Results for band gap, electron affinity and ionisation energy of films with (11-20) faces

The table lists the band gap, electron affinity and ionisation energy of 7 films with (11-20) faces, as calculated with WC in GPAW 26.7.0. Relaxation of the crystal structures was carried out earlier with PBEsol.

```json
[
  {"crystal": "Al2GaP3(11-20)", "crystal structure": "P3m1", "film": "9.7 Å", "band gap (eV)": 0.90, "electron affinity (eV)": 4.7, "ionisation energy (eV)": 5.6},
  {"crystal": "AlGaPN(11-20)", "crystal structure": "P3m1", "film": "7.0 Å", "band gap (eV)": 1.10, "electron affinity (eV)": 4.2, "ionisation energy (eV)": 5.3},
  {"crystal": "NaBiS2(11-20)", "crystal structure": "R-3m", "film": "6.0 Å", "band gap (eV)": 0.49, "electron affinity (eV)": 4.0, "ionisation energy (eV)": 4.5},
  {"crystal": "MgZnSe2(11-20)", "crystal structure": "R3m", "film": "12.2 Å", "band gap (eV)": 2.07, "electron affinity (eV)": 3.9, "ionisation energy (eV)": 5.9},
  {"crystal": "BaPbH6(11-20)", "crystal structure": "R-3m", "film": "3.6 Å", "band gap (eV)": 0.94, "electron affinity (eV)": 3.5, "ionisation energy (eV)": 4.4},
  {"crystal": "MgZnTe2(11-20)", "crystal structure": "P3m1", "film": "6.6 Å", "band gap (eV)": 2.28, "electron affinity (eV)": 3.3, "ionisation energy (eV)": 5.6},
  {"crystal": "AlBN2(11-20)", "crystal structure": "P3m1", "film": "8.6 Å", "band gap (eV)": 2.75, "electron affinity (eV)": 2.4, "ionisation energy (eV)": 5.2}
]
```

A tendency is seen for the band gap to fall as the electron affinity rises: a larger electron affinity mostly goes with a smaller band gap. An exception is found in Al2GaP3(11-20) and NaBiS2(11-20): the electron affinity of Al2GaP3(11-20) is larger (4.7 eV against 4.0 eV), yet its band gap is larger (0.90 eV against 0.49 eV). The largest band gap in the table is found for AlBN2(11-20) (2.75 eV), the smallest for NaBiS2(11-20) (0.49 eV).